Table of maximum shift of a host atom, maximum gap near the Fermi level, outward shift of the neighbours and defect formation energy for point defects in crystals that contain aluminium

The following table holds calculated values. It gives the maximum shift of a host atom, maximum gap near the Fermi level, outward shift of the neighbours and defect formation energy for 8 point defects in crystals that contain aluminium. The calculations used PBEsol in VASP 6.6.1.

```
crystal,crystal structure,defect,max. shift of a host atom (Å),max. gap near the Fermi level (eV),mean outward shift of neighbours (Å),defect formation energy (eV)
ScAlGaInO6,R3,"Ga vacancy, cell of 39 atoms",0.360,2.6,0.2,9.29
ScAl3O6,P-3m1,"Sc vacancy, cell of 39 atoms",0.153,4.0,0.2,13.58
AlBiO3,R3c,"O vacancy, cell of 39 atoms",0.396,1.2,0.1,4.99
AlGaIn2O6,R3,"O vacancy (site 1 of 2), cell of 39 atoms",0.394,1.5,0.0,4.62
ScAlIn2O6,R3,"Sc-on-In antisite (site 1 of 2), cell of 40 atoms",0.062,3.0,0.0,-4.83
AlGaInN3,P3m1,"N vacancy (next to 1 Al and 3 In), cell of 35 atoms",0.210,1.0,-0.1,1.80
Sc2AlGaO6,R3,"Al-on-Sc antisite (site 2 of 2), cell of 40 atoms",0.151,4.3,-0.1,1.52
Al2Ga2AsP3,Pm,"As vacancy (next to 4 Ga), cell of 31 atoms",0.366,0.2,-0.2,2.96
```

Crystals with a larger maximum shift of a host atom mostly have a smaller maximum gap near the Fermi level. Compare the O vacancy in AlBiO3 with the As vacancy in Al2Ga2AsP3. The maximum shift of a host atom is larger for the O vacancy in AlBiO3 (0.396 Å against 0.366 Å). The maximum gap near the Fermi level is larger for the O vacancy in AlBiO3 (1.2 eV against 0.2 eV). This runs against the tendency. 4 crystals in the table contain scandium. Their mean maximum gap near the Fermi level is 3.5 eV. The mean for the other crystals is 1.0 eV. The Ga vacancy in ScAlGaInO6 and the As vacancy in Al2Ga2AsP3 have nearly the same maximum shift of a host atom, 0.360 Å and 0.366 Å. Their maximum gap near the Fermi level differs clearly, with 2.6 eV against 0.2 eV. Every defect is neutral. The pure elements serve as the source and sink of the exchanged atoms.